Work function, surface energy and mean nearest-neighbour distance for a set of films with (10-10) faces

The table below lists the work function, surface energy and mean nearest-neighbour distance of 19 films with (10-10) faces, all calculated with PBE in GPAW.

```
crystal          crystal structure    film  work function (eV)  surface energy (J/m²)  mean nearest-neighbour distance (Å)
WAs(10-10)                wurtzite   5.2 Å                 4.7                  0.564                                 2.53
Al6CuPt2(10-10)              P-3m1  10.8 Å                 4.3                  1.509                                 2.50
IrTe2(10-10)             CdI2 type   3.4 Å                 5.1                  0.676                                 2.59
NbVC2(10-10)                  R-3m   4.4 Å                 4.4                  3.337                                 2.01
AlCu(10-10)                   R-3m   5.6 Å                 4.4                  1.048                                 2.51
HfTa2C3(10-10)               P-3m1  11.1 Å                 4.4                  3.683                                 2.13
Fe2Si(10-10)                 P-3m1  10.2 Å                 4.6                  2.144                                 2.37
Cu3AuSn4(10-10)              P-3m1   7.4 Å                 4.2                  0.700                                 2.62
MnFeTe2(10-10)               P-3m1   7.2 Å                 4.5                  0.533                                 2.57
CuAuGe2(10-10)               P-3m1  10.3 Å                 4.5                  0.634                                 2.53
PdTe2(10-10)             CdI2 type  17.7 Å                 4.7                  0.381                                 2.69
Al(10-10)                      hcp  14.8 Å                 4.2                  0.832                                 2.84
Zn(10-10)                      hcp   9.1 Å                 4.3                  0.646                                 2.63
Pt2B(10-10)               P6_3/mmc   7.6 Å                 5.3                  1.152                                 2.14
Al3Cu2(10-10)                P-3m1  10.8 Å                 4.5                  1.366                                 2.48
NaNbS2(10-10)             P6_3/mmc   8.9 Å                 4.0                  1.171                                 2.55
NiAs(10-10)              NiAs type  12.6 Å                 4.9                  0.784                                 2.41
TiTa2C3(10-10)               P-3m1   5.4 Å                 4.4                  3.774                                 2.03
CoSn(10-10)                 P6/mmm  15.3 Å                 4.3                  1.405                                 2.58
```

Broadly speaking, where the mean nearest-neighbour distance is larger, the surface energy is lower. Compare Al(10-10) with WAs(10-10). Although Al(10-10) has the larger mean nearest-neighbour distance of the two (2.84 Å and 2.53 Å), its surface energy of 0.832 J/m² is higher than the 0.564 J/m² of WAs(10-10). The same thing happens with CoSn(10-10) and NiAs(10-10). Although CoSn(10-10) has a larger mean nearest-neighbour distance than NiAs(10-10) (2.58 Å versus 2.41 Å), its surface energy is higher (1.405 J/m² versus 0.784 J/m²).